### Computed maximum zone-centre phonon frequency without LO shift, minimum optical phonon frequency, formation energy and density of selected crystals that contain fluorine

Below are the maximum zone-centre phonon frequency without LO shift, minimum optical phonon frequency, formation energy and density of 12 crystals that contain fluorine. All values were calculated with PET-MAD-S 1.6+D3(BJ) in UPET 0.3.1.

| crystal | structure | max. phonon at Γ, no LO shift (cm⁻¹) | min. optical phonon at Γ (cm⁻¹) | formation energy (eV/atom) | density (g/cm³) |
|---|---|---|---|---|---|
| CaPbF4 | R-3m | 327.74 | 86.86 | -3.4324 | 5.85 |
| CsNa2ScF6 | I4/m | 553.79 | -143.52 | -3.3709 | 3.09 |
| Sr2SnPbF8 | P4mm | 498.46 | -33.97 | -3.3497 | 5.72 |
| Ca2SnPbF8 | P4mm | 499.78 | -82.31 | -3.2675 | 5.17 |
| CsScTl2F6 | I4/m | 505.49 | -62.87 | -3.1093 | 5.87 |
| Li2MgCdF6 | P4/mmm | 645.83 | -256.59 | -2.8147 | 3.13 |
| ZrNF | half-Heusler | 544.38 | 243.41 | -2.6566 | 6.01 |
| HfNF | half-Heusler | 571.46 | 232.45 | -2.6402 | 10.44 |
| Cs2CdCl2F2 | P4/mmm | 252.04 | 46.19 | -2.3840 | 4.20 |
| Na4AgBr2F3 | Immm | 304.11 | -102.84 | -2.1129 | 3.88 |
| MoGeP2F4 | Amm2 | 671.98 | -88.12 | -1.2188 | 3.07 |
| Ag5Cl4F | I4/mmm | 240.81 | -28.65 | -0.7010 | 5.54 |

The density ranges from 3.07 g/cm³ for MoGeP2F4 to 10.44 g/cm³ for HfNF. Crystals with a higher density mostly have a higher minimum optical phonon frequency as well. Compared with Cs2CdCl2F2, CsScTl2F6 has a higher density (5.87 g/cm³ against 4.20 g/cm³) but a lower minimum optical phonon frequency (-62.87 cm⁻¹ against 46.19 cm⁻¹), which runs against the trend. In the phonon table, negative frequencies stand for imaginary frequencies. They show that the structure is not stable in this form.